## Minimum direct gaps for crystals of space group I-4

We calculated minimum direct gaps for 8 crystals of space group I-4. The method was PBE0. The program was the unnamed code. The results are listed below. The input structures had been relaxed with r2SCAN. Unlike the other columns, the mean atomic mass needs no calculation. It is fixed by the formula.

| crystal | minimum direct gap (eV) | mean atomic mass (u) |
|---|---|---|
| Zn2SiGeSb4 | 1.5 | 90 |
| Sc2TaNbO8 | 6.1 | 41 |
| GaInCu2Se4 | 1.7 | 78 |
| Zn2SiGeP4 | 2.7 | 44 |
| Sc2TaVO8 | 4.9 | 37 |
| GaInCu2Te4 | 1.7 | 103 |
| Zn2SiGeAs4 | 2.1 | 66 |
| Sc2TaBiO8 | 3.9 | 51 |

The minimum direct gap ranges from 1.5 eV for Zn2SiGeSb4 to 6.1 eV for Sc2TaNbO8. Where the minimum direct gap is larger, the mean atomic mass is usually lower.

Sc2TaNbO8 and Sc2TaVO8 are one exception to this. The minimum direct gap of Sc2TaNbO8 is larger (6.1 eV against 4.9 eV). Its mean atomic mass is higher (41 u against 37 u). In Zn2SiGeP4 2.7 eV, Zn2SiGeAs4 2.1 eV, Zn2SiGeSb4 1.5 eV, one element goes down its group of the periodic table. The minimum direct gap decreases steadily along the series. For the 3 crystals that contain tantalum, the minimum direct gap averages 5.0 eV. For all others it averages 1.9 eV.